## Elastic constant C33, maximum zone-centre phonon frequency without LO shift and Young's modulus of crystals of space group R3m

The table below gives the elastic constant C33, maximum zone-centre phonon frequency without LO shift and Young's modulus of 12 crystals of space group R3m, calculated with PET-MAD-S 1.6 in UPET 0.3.1.

| crystal | C33 (GPa) | max. phonon at Γ, no LO shift (cm⁻¹) | Young's modulus (GPa) |
|---|---|---|---|
| SnPb3Te2Se2 | 54 | 149.24 | 52.7 |
| CdSnBiSb | 52 | 184.24 | 34.8 |
| Ga4InSb4As | 102 | 251.47 | 69.9 |
| SiGe9 | 126 | 387.32 | 94.7 |
| Al2In3As2P3 | 131 | 439.11 | 83.7 |
| BeCd4Te5 | 77 | 463.37 | 37.1 |
| ZrHfSiN | 329 | 519.49 | 219.2 |
| TiNbAlC | 247 | 658.10 | 248.2 |
| TiMoCN | 441 | 658.32 | 334.9 |
| HfVCN | 436 | 704.19 | 399.8 |
| InBPN | 336 | 916.37 | 156.3 |
| InBAsN | 285 | 924.68 | 148.8 |

In terms of elastic constant C33, TiMoCN (441 GPa) and CdSnBiSb (52 GPa) mark the two ends of the range. Crystals with a higher Young's modulus tend, on the whole, to have a higher elastic constant C33 as well. One departure from the trend involves TiNbAlC and InBPN. The Young's modulus is 248.2 GPa for TiNbAlC and 156.3 GPa for InBPN, whereas the elastic constant C33 is 247 GPa and 336 GPa respectively, so the elastic constant C33 of TiNbAlC is lower despite its higher Young's modulus.